# Calculated lattice parameter a and elastic constant C44 of crystals of space group P4mm that contain silicon

I've put the lattice parameter a and elastic constant C44 of 17 crystals of space group P4mm that contain silicon into the table below. The figures come from MACE-MPA-0 calculations run in MACE 0.3.16.

| crystal | a (Å) | C44 (GPa) |
|---|---|---|
| Pt2SiGe | 3.4808 | 50.9 |
| SrHfRu2Si2 | 4.1458 | 27.0 |
| SrTiRu2Si2 | 4.1502 | 12.0 |
| CoPtRu2Si8 | 3.7709 | 61.0 |
| WSiGe | 3.2657 | 148.5 |
| TaWSi2Ge2 | 3.3055 | 120.3 |
| CoPdRu2Si8 | 3.7405 | 67.3 |
| WMoSi2Ge2 | 3.2700 | 135.1 |
| W2Si3Ge | 3.2352 | 164.1 |
| NiPd2PtSi4 | 3.3180 | 69.3 |
| MoSiGe | 3.2597 | 133.3 |
| Zr2Ti2SiGe | 3.8671 | 56.5 |
| CoIr2RuSi8 | 3.8962 | 49.7 |
| SrTaRu2Si2 | 4.0987 | 25.9 |
| SrNbRu2Si2 | 4.1123 | 20.0 |
| Hf2Si2SeS | 3.5713 | 100.8 |
| Ni2PdSi3 | 3.1941 | 75.6 |

The elastic constant C44 ranges from 12.0 GPa for SrTiRu2Si2 up to 164.1 GPa for W2Si3Ge. There is a general tendency for the lattice parameter a to be smaller where the elastic constant C44 is higher. There are exceptions, such as WMoSi2Ge2 compared with Ni2PdSi3. The elastic constant C44 is higher for WMoSi2Ge2, at 135.1 GPa rather than 75.6 GPa, and yet the lattice parameter a is larger, at 3.2700 Å rather than 3.1941 Å.